## Calculated distance to the site's neighbours and change in volume per atom of point defects in crystals that contain sulfur

We calculate the distance to the site's neighbours and change in volume per atom of 8 point defects in crystals that contain sulfur with MACE-MPA-0, using MACE, and collect the values in the table below.

| crystal | crystal structure | defect | mean distance to neighbours (Å) | change in volume (%) |
|---|---|---|---|---|
| Hg4TeS3 | P-43m | Cl-doped, cell of 32 atoms | 2.89 | -0.6 |
| ZnS | P6_3mc | Al-doped, cell of 36 atoms | 2.29 | -0.5 |
| Ti4BS2N | P-3m1 | C-doped, cell of 32 atoms | 2.14 | 0.2 |
| ReMoTe2S2 | Imm2 | P-doped, cell of 24 atoms | 2.40 | 0.3 |
| Cu3AsS4 | Pmn2_1 | Co-doped, cell of 32 atoms | 2.24 | 0.4 |
| AlAgSeS | R3m | 7.69% Zn, +3% biaxial strain in the (0001) plane | 2.26 | 1.1 |
| Sc2S3 | Fddd | Y-doped, cell of 40 atoms | 2.70 | 1.4 |
| ScTlS2 | P6_3/mmc | 12.5% Sn | 2.68 | 1.5 |

Across the table, the distance to the site's neighbours gives no clear indication of the change in volume per atom. The change in volume per atom is largest for ScTlS2 with 12.5% Sn, at 1.5 %, and smallest for Cl-doped Hg4TeS3, at -0.6 %.